Using VASP at the PBEsol level, I obtained the change in volume per atom and density of states near the Fermi level of 15 point defects in crystals that contain antimony, as listed below.

| crystal | crystal structure | defect | change in volume (%) | DOS within 0.4 eV of the Fermi level (states/eV per atom) |
|---|---|---|---|---|
| SnSb | rock salt | Si-doped, cell of 32 atoms | -1.478 | 0.5 |
| K2AgBiSb2 | P-4m2 | Ge-doped, cell of 24 atoms | -1.112 | 0.2 |
| Nb6BiSb | Pm-3 | Si-doped, cell of 32 atoms | -1.068 | 0.8 |
| CdSnSb2 | R3m | Ga-doped, cell of 28 atoms | -0.970 | 0.2 |
| In4Sb3N | P-4m2 | 6.25% Cd | -0.361 | 0.2 |
| InSb | I-4m2 | 12.5% Hg, −1% biaxial strain in the (001) plane | -0.294 | 0.4 |
| AlBSbN | R3m | Si-doped, cell of 28 atoms | -0.181 | 0.2 |
| Mo3Sb7 | Im-3m | 3.57% Sn | 0.096 | 0.9 |
| In2SbP | R-3m | 25% Sn | 0.123 | 0.4 |
| Ti3Sb | Pm-3n | Pb-doped, cell of 32 atoms | 0.567 | 1.5 |
| GeSb2Te4 | R-3m | Bi-doped, cell of 28 atoms | 0.788 | 0.4 |
| Ga3Sb2P | P3m1 | 8.33% Ge | 0.908 | 0.2 |
| Cu2Sb | P4/nmm | Mg-doped, cell of 24 atoms | 2.109 | 0.3 |
| AlB3Sb2P2 | Cmm2 | Ge-doped, cell of 32 atoms | 3.133 | 0.1 |
| GaInSbN | P3m1 | 25% Sn | 4.074 | 0.3 |

Among these crystals, the change in volume per atom of GaInSbN with 25% Sn is largest, at 4.074 %, while that of Si-doped SnSb is smallest, at -1.478 %. Sorting the crystals by density of states near the Fermi level does not bring their change in volume per atom into any recognisable order.